The table below gives the mean nearest-neighbour distance and minimum optical phonon frequency of 18 crystals of space group F-43m, all calculated with LDA in VASP.

```
crystal     mean nearest-neighbour distance (Å)  min. optical phonon at Γ (cm⁻¹)
Zn4WO7                                     1.91                             72.1
MgZrInIr                                   2.82                            134.6
Li2PdSb                                    2.70                            138.7
MnCoAgSn                                   2.66                            111.4
Zn4SO7                                     1.76                            -46.4
MgZrAlIr                                   2.75                            154.5
Li2AlPd                                    2.59                            211.6
TaMnAlIr                                   2.61                            172.5
CaMgFeH6                                   1.73                            189.5
BaNaZrTaO6                                 2.17                            -70.9
Be5Pt                                      2.20                            288.4
MgZrTlIr                                   2.84                            121.9
Be5Co                                      2.12                            302.7
AlNiWMo                                    2.61                            159.6
TiNiWMo                                    2.63                            144.2
Li2GaRh                                    2.53                            192.8
NbNiWMo                                    2.67                            127.0
InAgAuPd                                   2.78                            116.6
```

- Of the crystals listed, Be5Co has the highest minimum optical phonon frequency, at 302.7 cm⁻¹, and BaNaZrTaO6 the lowest, at -70.9 cm⁻¹.
- Sorting the crystals by minimum optical phonon frequency leaves the mean nearest-neighbour distance without any clear pattern.
- Although the minimum optical phonon frequency of CaMgFeH6 (189.5 cm⁻¹) is close to that of Li2GaRh (192.8 cm⁻¹), the mean nearest-neighbour distance is 1.73 Å for the one and 2.53 Å for the other.
- The 3 crystals that contain oxygen have a mean minimum optical phonon frequency of -15.1 cm⁻¹, against 171.1 cm⁻¹ for the others.

Negative entries in the phonon table should be read as imaginary frequencies. Where one occurs, the structure is not stable in the form given.